**Calculated density of states near the Fermi level, maximum atomic spin moment and work function of films with (110) faces**

The table below lists the density of states near the Fermi level, maximum atomic spin moment and work function of 6 films with (110) faces. All values were calculated with optB88-vdW in SIESTA. All calculations used structures that had been relaxed beforehand with PBE.

```json
[
  {"crystal": "MnFeNi2(110)", "crystal structure": "Pmmm", "film": "8.3 Å", "DOS within 0.2 eV of the Fermi level (states/eV per atom)": 0.75, "max. spin moment of an atom (μB)": 3.87, "work function (eV)": 4.5},
  {"crystal": "MnAl2Cu(110)", "crystal structure": "P4/mmm", "film": "6.0 Å", "DOS within 0.2 eV of the Fermi level (states/eV per atom)": 0.52, "max. spin moment of an atom (μB)": 3.06, "work function (eV)": 4.5},
  {"crystal": "Al2CoRh(110)", "crystal structure": "P4/mmm", "film": "4.2 Å", "DOS within 0.2 eV of the Fermi level (states/eV per atom)": 1.01, "max. spin moment of an atom (μB)": 0.70, "work function (eV)": 4.6},
  {"crystal": "Fe(110)", "crystal structure": "bcc", "film": "10.0 Å", "DOS within 0.2 eV of the Fermi level (states/eV per atom)": 1.17, "max. spin moment of an atom (μB)": 2.62, "work function (eV)": 4.7},
  {"crystal": "FeRh(110)", "crystal structure": "CsCl type", "film": "12.8 Å", "DOS within 0.2 eV of the Fermi level (states/eV per atom)": 0.92, "max. spin moment of an atom (μB)": 3.23, "work function (eV)": 4.8},
  {"crystal": "Co2RhRu(110)", "crystal structure": "P4/mmm", "film": "7.4 Å", "DOS within 0.2 eV of the Fermi level (states/eV per atom)": 1.72, "max. spin moment of an atom (μB)": 1.50, "work function (eV)": 4.8}
]
```

In most cases, a larger work function goes together with a higher density of states near the Fermi level. Compare FeRh(110) and Fe(110): the work function is larger for FeRh(110) (4.8 eV as opposed to 4.7 eV), yet the density of states near the Fermi level of FeRh(110) is lower, at 0.92 states/eV per atom against 1.17 states/eV per atom. Of the crystals in the table, 3 contain rhodium. Their mean density of states near the Fermi level is 1.22 states/eV per atom, while the remaining crystals average 0.81 states/eV per atom. The highest density of states near the Fermi level in the table belongs to Co2RhRu(110) (1.72 states/eV per atom), and the lowest belongs to MnAl2Cu(110) (0.52 states/eV per atom).